Ionisation energy, electron affinity and minimum direct gap for films that contain gallium

Calculated values of ionisation energy, electron affinity and minimum direct gap are reported here for 14 films that contain gallium. They were obtained with GPAW at the PBE level. Prior to these calculations, the geometries were optimised with r2SCAN.

| crystal | crystal structure | film | ionisation energy (eV) | electron affinity (eV) | minimum direct gap (eV) |
|---|---|---|---|---|---|
| AlGa2N3(100) | Imm2 | 9.5 Å | 5.702 | 3.69 | 2.14 |
| GaN(110) | zinc blende | 8.0 Å | 5.691 | 4.10 | 1.73 |
| Al4GaAs5(010) | Cm | 4.0 Å | 5.583 | 3.66 | 2.07 |
| AlGaIn2P4(010) | Cm | 6.1 Å | 5.354 | 4.67 | 0.71 |
| AlGa3P2N2(010) | Cm | 8.8 Å | 5.329 | 3.92 | 1.56 |
| AlGaBAs3(11-20) | P3m1 | 3.8 Å | 5.311 | 3.64 | 1.68 |
| GaP(110) | zinc blende | 9.7 Å | 5.298 | 4.23 | 1.68 |
| AlGaInAs3(11-20) | P3m1 | 6.2 Å | 5.045 | 4.58 | 0.66 |
| Al2GaAs3(010) | Imm2 | 12.2 Å | 5.042 | 3.94 | 1.63 |
| Ga3Sb2As(010) | Imm2 | 6.3 Å | 4.802 | 4.65 | 0.56 |
| Al2GaSb2As(010) | Imm2 | 12.7 Å | 4.775 | 4.26 | 0.72 |
| AlGa2SbAs2(100) | I-4m2 | 8.2 Å | 4.758 | 3.97 | 0.87 |
| GaAlSb2(010) | Pmc2_1 | 15.0 Å | 4.457 | 3.76 | 0.78 |
| Ga3Sb2P(010) | Imm2 | 18.7 Å | 4.369 | 4.03 | 0.39 |

As a rule, though not in every case, the minimum direct gap is larger for crystals whose ionisation energy is higher. A comparison of AlGaIn2P4(010) and Al2GaAs3(010) runs against this tendency. AlGaIn2P4(010) has the higher ionisation energy of the two (5.354 eV against 5.042 eV), while its minimum direct gap (0.71 eV) is smaller than that of Al2GaAs3(010) (1.63 eV).